### Band gaps of crystals of space group P-4m2, calculated values

I computed the band gaps for 8 crystals of space group P-4m2 with TPSS, using VASP, and collect the results in the following table. Before these calculations, I relaxed the crystal structures with r2SCAN. I obtained the mean atomic mass from the formula of each crystal, not from the calculations.

```
crystal     mean atomic mass (u)  band gap (eV)
ZrHf3O8                     62.9          4.546
Hf3TiO8                     59.3          2.439
Al2AsP                      40.0          1.319
Si7Ge                       33.7          0.583
V2Fe2BiSb                   90.7          0.404
Si7C                        26.1          0.000
La2InAgSb4                 123.4          0.000
W7Mo                       172.9          0.000
```

No clear tendency links the band gap to the mean atomic mass among these crystals.